# Crystals that contain nickel compared by density of states at the Fermi level and Fermi velocity

Calculated with PW91 in FLEUR, the density of states at the Fermi level and Fermi velocity of 7 crystals that contain nickel are collected in the table below. The crystal structures had been relaxed with LDA before these calculations. The column for mean atomic mass follows from each formula and is not an output of the calculations.

```
crystal      structure  DOS at the Fermi level (states/eV per atom)  mean atomic mass (u)  mean Fermi velocity (×10⁵ m/s)
NiIrSi    half-Heusler                                        0.722                  93.0                           3.996
NiPtSi    half-Heusler                                        0.567                  94.0                           7.096
CoNiSi    half-Heusler                                        1.352                  48.6                           2.009
CoNiCuPt          Pmmm                                        1.262                  94.1                           2.674
NiPdSi    half-Heusler                                        0.552                  64.4                           7.259
FeCoNiPt          Pmmm                                        0.647                  92.1                           3.997
MnCoNiPt          Pmmm                                        0.928                  91.9                           2.998
```

At the top of the Fermi velocity range sits NiPdSi with 7.259 ×10⁵ m/s. At the bottom is CoNiSi with 2.009 ×10⁵ m/s. Without a single exception, the crystal ranked first in density of states at the Fermi level is last in Fermi velocity, and so on down the list. Splitting the table, the 4 crystals that contain cobalt average 2.920 ×10⁵ m/s in Fermi velocity, while the remaining ones average 6.117 ×10⁵ m/s.

As a caveat, a calculation of this type cannot confirm that all of these crystals can be made. Some are known only on paper.